Calculated formation energy and heat capacity at 300 K for crystals that contain arsenic

We calculated formation energy and heat capacity at 300 K for 8 crystals that contain arsenic with PBEsol, using VASP, and put the results in the table below.

| crystal | structure | formation energy (eV/atom) | isobaric heat capacity at 300 K (J/(K·mol of atoms)) |
|---|---|---|---|
| AlIn2Sb2As | I-4m2 | -0.11 | 23.7 |
| MgGeAs2 | I-42d | -0.23 | 23.1 |
| In2AsP | R3m | -0.19 | 23.3 |
| Ga2SbAs | P-4m2 | -0.18 | 23.7 |
| Lu2VAsO8 | I-4m2 | -2.74 | 18.7 |
| PdPtAs4 | P2_1/c | -0.45 | 23.5 |
| CaBe2As2 | P-3m1 | -0.63 | 21.6 |
| Ga2InAs3 | I-4m2 | -0.25 | 23.6 |

AlIn2Sb2As has the highest formation energy here, -0.11 eV/atom. At the other end is Lu2VAsO8, with -2.74 eV/atom. Roughly speaking, crystals with a higher heat capacity at 300 K tend to have a higher formation energy too. It doesn't hold for PdPtAs4 compared with MgGeAs2. Its heat capacity at 300 K is higher (23.5 J/(K·mol of atoms) against 23.1 J/(K·mol of atoms)), yet its formation energy, at -0.45 eV/atom, is lower than that of MgGeAs2, at -0.23 eV/atom. There's a further exception with In2AsP and Ga2InAs3. The heat capacity at 300 K of Ga2InAs3 (23.6 J/(K·mol of atoms)) is higher than that of In2AsP (23.3 J/(K·mol of atoms)), and yet the formation energy of Ga2InAs3, -0.25 eV/atom, is lower than that of In2AsP, -0.19 eV/atom.